### Band gap and volume per atom of crystals that contain copper

This section reports the band gap and volume per atom of 8 crystals that contain copper. The values were computed at the PBE+U level using the unnamed plane-wave code.

| crystal | structure | band gap (eV) | volume per atom (Å³) |
|---|---|---|---|
| Cu2TeSe | P-6m2 | 0.00 | 19.44 |
| Cu2SeS | P-6m2 | 0.00 | 16.46 |
| Cu2SeO | P-6m2 | 0.00 | 13.43 |
| GaCuSe2 | I-42d | 0.70 | 22.97 |
| GaInCu2O4 | P-3m1 | 0.83 | 12.88 |
| AlInCu2O4 | P-3m1 | 1.43 | 12.32 |
| ScGaCu2O4 | P-3m1 | 1.50 | 12.31 |
| ScAlCu2O4 | P-3m1 | 2.55 | 11.79 |

The volume per atom ranges from 11.79 Å³ for ScAlCu2O4 to 22.97 Å³ for GaCuSe2. Where the volume per atom is larger, the band gap is mostly smaller. The tendency does not hold for GaCuSe2 and Cu2SeS. Of the two, GaCuSe2 has the larger volume per atom, at 22.97 Å³ compared with 16.46 Å³. Its band gap, however, is larger: 0.70 eV compared with 0.00 eV.